For 6 films with (001) faces, the table gives the ionisation energy, mean nearest-neighbour distance and electron affinity as calculated with LDA in the unnamed plane-wave code.

```
crystal      crystal structure   film  ionisation energy (eV)  mean nearest-neighbour distance (Å)  electron affinity (eV)
TiO2(001)               rutile  8.8 Å                     6.6                                 1.79                    4.15
SiO2(001)               rutile  8.0 Å                     6.9                                 1.68                    4.28
CaMoO4(001)             I4_1/a  5.5 Å                     7.6                                 1.85                    3.93
LaYO3(001)                C2/m  5.7 Å                     5.2                                 2.24                    1.89
ZnBi(001)                 Pbca  4.1 Å                     4.3                                 2.55                    3.72
Ga2O3(001)                C2/m  5.6 Å                     7.1                                 1.81                    5.52
```

Crystals with a larger mean nearest-neighbour distance tend to have a smaller electron affinity. A counterexample is ZnBi(001), whose mean nearest-neighbour distance of 2.55 Å is larger than the 2.24 Å of LaYO3(001), while its electron affinity, 3.72 eV, is larger than the 1.89 eV found for LaYO3(001). In the table, the largest electron affinity belongs to Ga2O3(001) (5.52 eV) and the smallest electron affinity to LaYO3(001) (1.89 eV).